**Point defects in crystals that contain oxygen and their calculated maximum atomic spin moment and maximum gap near the Fermi level**

For 15 point defects in crystals that contain oxygen, the maximum atomic spin moment and maximum gap near the Fermi level given here were obtained from PBEsol calculations carried out with GPAW 26.7.0.

\begin{tabular}{lrrrr}
\hline
crystal & crystal structure & defect & max. spin moment of an atom (μB) & max. gap near the Fermi level (eV) \\
\hline
MnP2O6 & P-31m & N-doped, cell of 27 atoms & 4.35 & 0.65 \\
FePO4 & P2\_1/c & Co-doped, cell of 24 atoms & 3.96 & 0.31 \\
CuCrO2 & C2/m & Co-doped, cell of 32 atoms & 2.57 & 0.92 \\
TiSi2O6 & C222 & Ta-doped, cell of 36 atoms & 0.58 & 3.33 \\
VPO5 & C2/m & P vacancy, cell of 27 atoms & 0.39 & 0.63 \\
Ti4PbP6O24 & R-3 & Ti vacancy (site 2 of 2), cell of 34 atoms & 0.34 & 2.46 \\
TiO2 & P6\_422 & Ti vacancy, cell of 26 atoms & 0.28 & 2.19 \\
Al3NO3 & R-3m & N interstitial, cell of 29 atoms & 0.24 & 0.91 \\
MgGeO3 & Cmcm & Mg vacancy, cell of 29 atoms & 0.22 & 2.61 \\
ZrHfO4 & P2\_1/m & 6.25\% N & 0.22 & 2.93 \\
Mg2TiGeO6 & R3 & Mg-on-Ge antisite, cell of 40 atoms & 0.15 & 3.28 \\
TiWO5 & Cc & Ta-doped, cell of 28 atoms & 0.13 & 1.86 \\
ZrHfSi2O8 & I-4m2 & B-doped, cell of 48 atoms & 0.12 & 4.42 \\
KClO3 & R3m & Sr-doped, cell of 35 atoms & 0.07 & 4.52 \\
TiSiO4 & F-43m & Al-doped, cell of 24 atoms & 0.06 & 4.17 \\
\hline
\end{tabular}

There is a general tendency for the maximum gap near the Fermi level to be smaller in crystals whose maximum atomic spin moment is larger. The tendency does not hold for every pair. Ta-doped TiSi2O6 has the larger maximum atomic spin moment (0.58 μB against 0.13 μB for Ta-doped TiWO5), yet its maximum gap near the Fermi level of 3.33 eV is larger than that of Ta-doped TiWO5, at 1.86 eV. Averaged over the 4 entries that contain phosphorus, the maximum atomic spin moment is 2.26 μB, compared with 0.42 μB for the rest.